**Overview of the Debye temperature and volume per atom of crystals of space group P-3m1**

The table below lists the Debye temperature and volume per atom of 15 crystals of space group P-3m1, which I calculated with PET-OMat-S in UPET 0.3.1. I derived the mean atomic mass from the chemical formula, not from the calculations.

| crystal | mean atomic mass (u) | elastic Debye temperature (K) | volume per atom (Å³) |
|---|---|---|---|
| Cs3As2I9 | 120.76 | 82.30 | 46.1 |
| Rb3BrCl2 | 67.87 | 149.24 | 33.8 |
| La3Zn2Tl | 125.31 | 166.70 | 28.5 |
| LuY2Cd3 | 115.00 | 215.40 | 25.9 |
| VCrBi2 | 130.22 | 212.82 | 23.1 |
| CuAuSn2 | 124.48 | 186.30 | 21.6 |
| Ni2Ge3 | 67.06 | 198.55 | 15.0 |
| Cr2Co2SiGe | 53.76 | 411.98 | 11.8 |
| YAlN2 | 35.98 | 633.08 | 11.6 |
| ZrHfTaN3 | 82.11 | 459.06 | 11.5 |
| HfNb2CN2 | 67.39 | 525.97 | 11.5 |
| Ta2NbC3 | 81.81 | 560.99 | 11.3 |
| Co3Ni2 | 58.84 | 471.45 | 10.8 |
| Ta2VC3 | 74.81 | 601.46 | 10.5 |
| Mg2CrMoN4 | 31.57 | 876.54 | 9.3 |

In this set, the Debye temperature is highest for Mg2CrMoN4 and lowest for Cs3As2I9. In general, the volume per atom is smaller where the Debye temperature is higher, though not in every case. The tendency does not hold for YAlN2 and Co3Ni2. The Debye temperature of YAlN2 is higher (633.08 K, against 471.45 K for Co3Ni2). Its volume per atom is larger (11.6 Å³, against 10.8 Å³). Separating the 4 crystals that contain nitrogen from the rest gives mean Debye temperatures of 623.66 K and 296.11 K, respectively.